In the following table, 10 crystals that contain caesium are compared by their elastic constant C12, volume per atom and maximum zone-centre phonon frequency without LO shift, each value calculated with PBE in VASP.

```
crystal	structure	C12 (GPa)	volume per atom (Å³)	max. phonon at Γ, no LO shift (cm⁻¹)
CsF	rock salt	12.3	28.607	102.90
CsRbH2	R-3m	5.1	30.425	688.00
Cs2GaAgCl6	P-3m1	6.6	31.972	251.74
Cs2HfCl6	Fm-3m	6.2	34.271	315.47
CsRb3H2Br2	I4/mmm	4.6	39.690	373.22
CsLiI2	P-3m1	7.4	41.179	204.13
CsPbBr3	cubic perovskite	6.5	42.899	74.52
CsTlBr2	P-3m1	10.1	44.303	87.10
Cs2S	antifluorite	7.6	46.426	119.08
CsRbSnI6	F-43m	6.0	47.556	151.43
```

At one end of the range lies CsRbH2, with a maximum zone-centre phonon frequency without LO shift of 688.00 cm⁻¹. At the other lies CsPbBr3, with 74.52 cm⁻¹. A tendency can be seen for the maximum zone-centre phonon frequency without LO shift to be lower in crystals whose elastic constant C12 is higher. Compared with CsPbBr3, Cs2S has the higher elastic constant C12 (7.6 GPa against 6.5 GPa). Even so, its maximum zone-centre phonon frequency without LO shift is higher: 119.08 cm⁻¹ against 74.52 cm⁻¹.